### Crystals that contain selenium: formation energy, band gap and mean nearest-neighbour distance

The following values of formation energy, band gap and mean nearest-neighbour distance were calculated for 7 crystals that contain selenium with PBE, using VASP. The mean atomic mass is derived from the formula of each crystal and is not a calculated quantity.

```
crystal	structure	formation energy (eV/atom)	band gap (eV)	mean atomic mass (u)	mean nearest-neighbour distance (Å)
Tl3Se2SN	Cm	0.090	0.28	116.74	2.36
Cu6TeSe5	P3m1	-0.119	0.00	75.31	2.42
Ni4Te3Se	P-6m2	-0.189	0.00	87.07	2.61
Cu2HgSnSe4	I-4	-0.273	0.00	95.28	2.50
CrSe	NiAs type	-0.294	0.00	65.48	2.66
Cd7Te5Se2	R3m	-0.492	0.25	113.06	2.79
NbSe4	P4/mcc	-0.542	0.00	81.76	2.59
```

Of the crystals listed, Cd7Te5Se2 has the largest mean nearest-neighbour distance (2.79 Å) and Tl3Se2SN the smallest mean nearest-neighbour distance (2.36 Å). Across the table, the mean nearest-neighbour distance generally falls as the formation energy rises. CrSe and NbSe4 run against this tendency: CrSe has the higher formation energy (-0.294 eV/atom against -0.542 eV/atom), yet its mean nearest-neighbour distance is larger (2.66 Å against 2.59 Å).